## Computed values of band gap and maximum atomic spin moment for crystals that contain rubidium

Calculations with PBEsol in GPAW were carried out for 13 crystals that contain rubidium. The table gives the resulting band gap and maximum atomic spin moment. Structural relaxation was carried out separately, with PBE, before the present calculations. The mean atomic mass is not a product of the calculations. It is fixed by the chemical formula.

```
crystal	structure	band gap (eV)	max. spin moment of an atom (μB)	mean atomic mass (u)
RbAlCuN2	P-4m2	0.00	0.16	40.8
RbScFeN2	P-4m2	0.00	2.13	42.9
RbScCuN2	P-4m2	0.00	0.16	44.4
RbVCl3	P6_3/mmc	0.26	2.49	48.6
RbMnCuS2	I-4m2	0.37	4.00	53.6
Rb2MnS2	Ibam	1.01	4.10	58.0
Rb4MoS4	P-43m	0.27	1.32	62.9
Rb2MnAuCl6	P-3m1	0.00	3.96	63.6
Rb4CoAuC4	P-3m1	0.00	0.50	64.6
Rb4MoSe2S2	Cmm2	0.22	1.35	73.3
Rb2MnSe2	Ibam	1.05	4.13	76.8
Rb4MoSe4	P-43m	0.22	1.38	83.7
Rb2MnTe2	Ibam	0.91	4.11	96.2
```

Crystals with a larger band gap tend to have a larger maximum atomic spin moment as well. Rb4MoS4 and Rb2MnAuCl6 run against this tendency. Rb4MoS4 has the larger band gap of the two (0.27 eV against 0.00 eV), yet its maximum atomic spin moment is smaller (1.32 μB against 3.96 μB).